Using CP2K 2026.2 with PBE, the ionisation energy, minimum direct gap and electron affinity were calculated for 7 films that contain niobium. The table below shows what came out. The crystal structures used here were relaxed beforehand with a different method, PBEsol.

```
crystal,crystal structure,film,ionisation energy (eV),minimum direct gap (eV),electron affinity (eV)
ScNbO4(001),P2/c,5.1 Å,6.88,2.85,4.03
NbCuO3(11-20),R-3c,7.7 Å,5.62,1.00,4.68
NaNbO3(11-20),R3c,11.0 Å,6.57,2.54,4.04
Li2NbBiO6(11-20),R-3,10.4 Å,7.30,1.06,6.28
YNbSN2(11-20),P-6m2,5.5 Å,5.42,1.12,4.31
Nb2O5(010),Pmmn,12.9 Å,5.89,2.22,4.74
YNbO4(001),P2_1,10.6 Å,3.50,2.87,0.89
```

The crystal with the largest electron affinity is Li2NbBiO6(11-20) (6.28 eV), and the one with the smallest electron affinity is YNbO4(001) (0.89 eV). As a rule, crystals with a larger electron affinity have a smaller minimum direct gap, though the rule does not hold in every case. One exception is given by Li2NbBiO6(11-20) and NbCuO3(11-20), with values of electron affinity of 6.28 eV and 4.68 eV and values of minimum direct gap of 1.06 eV and 1.00 eV. Here the crystal with the larger electron affinity, Li2NbBiO6(11-20), has the larger minimum direct gap. Looking only at the electron affinity, we could hardly tell NbCuO3(11-20) (4.68 eV) from Nb2O5(010) (4.74 eV). Their minimum direct gap, however, is clearly different, with 1.00 eV for NbCuO3(11-20) and 2.22 eV for Nb2O5(010).